Overview of mean nearest-neighbour distance and surface energy in films with (111) faces

Below are the mean nearest-neighbour distance and surface energy of 11 films with (111) faces. Every value was computed with PET-MAD-S 1.6 using UPET.

```
crystal     crystal structure    film  mean nearest-neighbour distance (Å)  surface energy (J/m²)
Ac3La(111)         Cu3Au type  15.7 Å                               3.7956                    0.6
YIn3(111)          Cu3Au type   5.3 Å                               3.0765                    0.8
LuIn3(111)         Cu3Au type   5.2 Å                               3.0638                    0.8
Al(111)                   fcc   4.7 Å                               2.8244                    0.9
HgPt3(111)         Cu3Au type   4.6 Å                               2.7369                    1.2
Au(111)                   bcc   3.7 Å                               2.7081                    1.2
Nb(111)                   bcc   7.6 Å                               2.6777                    2.6
BaF2(111)            fluorite   7.2 Å                               2.6239                    0.4
Cu3Pt(111)         Cu3Au type   4.2 Å                               2.5472                    1.7
Cu(111)                   fcc   6.2 Å                               2.5025                    1.6
Cr(111)                   bcc   8.9 Å                               2.2881                    3.9
```

Broadly speaking, crystals whose mean nearest-neighbour distance is larger mostly have a lower surface energy. One exception is Al(111) against BaF2(111): Al(111) has the larger mean nearest-neighbour distance (2.8244 Å against 2.6239 Å), yet its surface energy is higher, at 0.9 J/m² compared with 0.4 J/m². Of all the entries, Cr(111) comes out with the highest surface energy (3.9 J/m²) and BaF2(111) with the lowest surface energy (0.4 J/m²).